In this example, UPET and PET-OMat-S were used to calculate the substitution energy and change in volume per atom for 6 point defects in crystals that contain hafnium, and the results are collected in the table below.

| crystal | crystal structure | defect | substitution energy (eV) | change in volume (%) |
|---|---|---|---|---|
| HfC | rock salt | Zr-doped, cell of 32 atoms | 0.2 | 0.3 |
| Zr3HfSi4S4 | I4mm | Se-doped, cell of 24 atoms | 0.6 | 1.1 |
| Zr3Hf | P6_3/mmc | Ta-doped, cell of 24 atoms | 0.7 | -0.8 |
| Hf5TiN6 | P-3m1 | Ta-doped, cell of 48 atoms | 1.7 | -0.4 |
| HfTi2CN2 | P3m1 | W-doped, cell of 24 atoms | 2.6 | -1.4 |
| HfN | rock salt | Ga-doped, cell of 32 atoms | 4.2 | -0.6 |

One trend stands out: when the substitution energy is higher, the change in volume per atom is in most cases smaller. Exceptions do occur, such as Se-doped Zr3HfSi4S4 compared with Zr-doped HfC. With 0.6 eV against 0.2 eV, Se-doped Zr3HfSi4S4 has the higher substitution energy, but its change in volume per atom (1.1 %) is larger than that of Zr-doped HfC (0.3 %). Here every defect is neutral, and the energies assume that atoms are exchanged with the pure elements.